For this part of the report, 7 crystals of space group P4mm that contain selenium were calculated with PBEsol in the unnamed code, and their density and bulk modulus are given in the table.

```
crystal       density (g/cm³)  bulk modulus (GPa)
Ta2SeSN2                10.57               210.2
Hf2Si2SeS                8.56               129.2
LaAg2BiSe2O2             8.30                78.6
Na2Ag2TeSe               5.63                36.4
Zr2Si2SeS                5.58               113.1
Sr2Cu2SeSF2              5.54                71.3
Sr2Li2SeSF2              3.94                51.6
```

Of all the crystals in the table, Ta2SeSN2 had the highest bulk modulus (210.2 GPa), and Na2Ag2TeSe had the lowest bulk modulus (36.4 GPa). I found that a higher bulk modulus usually went together with a higher density. The trend was broken by Sr2Cu2SeSF2 and Na2Ag2TeSe: although the bulk modulus of Sr2Cu2SeSF2 (71.3 GPa) was higher than that of Na2Ag2TeSe (36.4 GPa), its density (5.54 g/cm³) was lower than that of Na2Ag2TeSe (5.63 g/cm³).